## Calculated density and mean nearest-neighbour distance of crystals that contain ruthenium

The table lists the density and mean nearest-neighbour distance of 6 crystals that contain ruthenium, calculated with PBEsol in VASP 6.6.1. Unlike the other columns, the mean atomic mass is taken from the formula, not from the calculations.

| crystal | structure | mean atomic mass (u) | density (g/cm³) | mean nearest-neighbour distance (Å) |
|---|---|---|---|---|
| AgRu | Pmma | 104.47 | 11.491 | 2.56 |
| Ru4GeSn3 | R3 | 104.13 | 10.655 | 2.56 |
| Al4CoRhRu2 | Cmmm | 58.99 | 7.693 | 2.53 |
| CoPtRuSi6 | Imm2 | 58.18 | 6.835 | 2.32 |
| TiNbAl2Ru | I4mm | 59.16 | 6.450 | 2.65 |
| CoRu3Si8 | Pmmm | 48.90 | 5.795 | 2.37 |

The mean atomic mass and the mean nearest-neighbour distance mostly rise together: crystals with a higher mean atomic mass usually show a larger mean nearest-neighbour distance. AgRu and TiNbAl2Ru depart from this pattern. The mean atomic mass is higher for AgRu (104.47 u) than for TiNbAl2Ru (59.16 u), yet the mean nearest-neighbour distance of AgRu, at 2.56 Å, is smaller than the 2.65 Å found for TiNbAl2Ru. With 2.65 Å, TiNbAl2Ru has the largest mean nearest-neighbour distance of all, while the mean nearest-neighbour distance of CoPtRuSi6, 2.32 Å, is the smallest in the table.